# Calculated mean nearest-neighbour distance and surface energy for films that contain silicon

For 10 films that contain silicon, mean nearest-neighbour distance and surface energy were calculated with SevenNet-0 in SevenNet and are given in the table.

\begin{tabular}{lrrrr}
\hline
crystal & crystal structure & film & mean nearest-neighbour distance (Å) & surface energy (J/m²) \\
\hline
CaZn2Si2(100) & Imm2 & 4.1 Å & 2.64 & 0.6 \\
CoSi2(111) & fluorite & 15.3 Å & 2.30 & 0.9 \\
LaNbSi2O8(100) & I-4m2 & 3.5 Å & 1.73 & 0.6 \\
LaNi2Si(11-20) & R-3m & 6.0 Å & 2.44 & 1.0 \\
SiO2(110) & I-4 & 18.8 Å & 1.61 & 1.6 \\
SnSiO4(110) & C222\_1 & 15.8 Å & 1.70 & 0.5 \\
ZrSi2(001) & Cmcm & 9.2 Å & 2.54 & 1.7 \\
CoNiSi2(001) & P2\_1 & 4.5 Å & 2.29 & 1.0 \\
RuSi(001) & P2\_13 & 7.0 Å & 2.38 & 1.2 \\
CoNiSi4(11-20) & R-3m & 7.5 Å & 2.29 & 1.0 \\
\hline
\end{tabular}

The surface energy ranged from 0.5 J/m² for SnSiO4(110) to 1.7 J/m² for ZrSi2(001). Across these crystals, the mean nearest-neighbour distance showed no clear dependence on the surface energy.